**Calculated lattice parameter c and band gap of crystals of space group C2 that contain sulfur**

The table below lists the lattice parameter c and band gap of 8 crystals of space group C2 that contain sulfur, all calculated with rev-vdW-DF2 in CP2K 2026.2.

```
crystal        c (Å)  band gap (eV)
In2TeS2       7.2850          0.000
In2SeS2       7.1374          0.000
ZnCdAs2S6     6.8925          1.290
ZnCdP2S6      6.8118          1.737
Cd4Hg2Te4SeS  6.4714          0.000
Cs2AlGaS4     5.8755          3.024
Li2Ga2Se3S    5.7596          2.035
Li2Ga2SeS3    5.6986          2.481
```

- As a loose trend, the band gap is smaller in those crystals whose lattice parameter c is larger.
- The trend is not without exceptions. The lattice parameter c of ZnCdAs2S6 is larger than that of Cd4Hg2Te4SeS, 6.8925 Å compared with 6.4714 Å, but the band gap of ZnCdAs2S6 is larger: 1.290 eV against 0.000 eV.
- Those 3 crystals that contain gallium come out at 2.513 eV for the mean band gap, and the remaining crystals at 0.605 eV.

Not all of these crystals have necessarily been made, and calculations like these cannot show whether they can be. Some exist only in theory.